Values of volume per atom and band gap for crystals that contain tellurium

Below are 8 crystals that contain tellurium with their volume per atom and band gap. The values come from calculations with vdW-DF3-opt2, run in Quantum ESPRESSO 7.5. The mean atomic mass needs no calculation. The formula alone fixes it.

```json
[
  {"crystal": "Li2Ga2TeS3", "structure": "C2", "mean atomic mass (u)": 47.1, "volume per atom (Å³)": 22.04, "band gap (eV)": 2.364},
  {"crystal": "Li2Ga2TeSe3", "structure": "C2", "mean atomic mass (u)": 64.7, "volume per atom (Å³)": 24.65, "band gap (eV)": 1.897},
  {"crystal": "Te2S", "structure": "Fmmm", "mean atomic mass (u)": 95.8, "volume per atom (Å³)": 29.88, "band gap (eV)": 0.000},
  {"crystal": "AlGeTe3", "structure": "P-31m", "mean atomic mass (u)": 96.5, "volume per atom (Å³)": 29.80, "band gap (eV)": 0.838},
  {"crystal": "In2CuAsTe2", "structure": "I-4m2", "mean atomic mass (u)": 103.9, "volume per atom (Å³)": 30.00, "band gap (eV)": 0.000},
  {"crystal": "CdAg2SiTe4", "structure": "I-42m", "mean atomic mass (u)": 108.3, "volume per atom (Å³)": 31.23, "band gap (eV)": 0.159},
  {"crystal": "CdAg2SnTe4", "structure": "I-42m", "mean atomic mass (u)": 119.7, "volume per atom (Å³)": 33.54, "band gap (eV)": 0.000},
  {"crystal": "CdTe", "structure": "rock salt", "mean atomic mass (u)": 120.0, "volume per atom (Å³)": 27.70, "band gap (eV)": 0.000}
]
```

Averaged over the 3 crystals that contain cadmium, the band gap is 0.053 eV. For the others it is 1.020 eV. Where the band gap is larger, the mean atomic mass is mostly lower. This does not hold for CdAg2SiTe4 and Te2S. CdAg2SiTe4 has the larger band gap of the two, 0.159 eV against 0.000 eV. Its mean atomic mass of 108.3 u is higher than the 95.8 u of Te2S.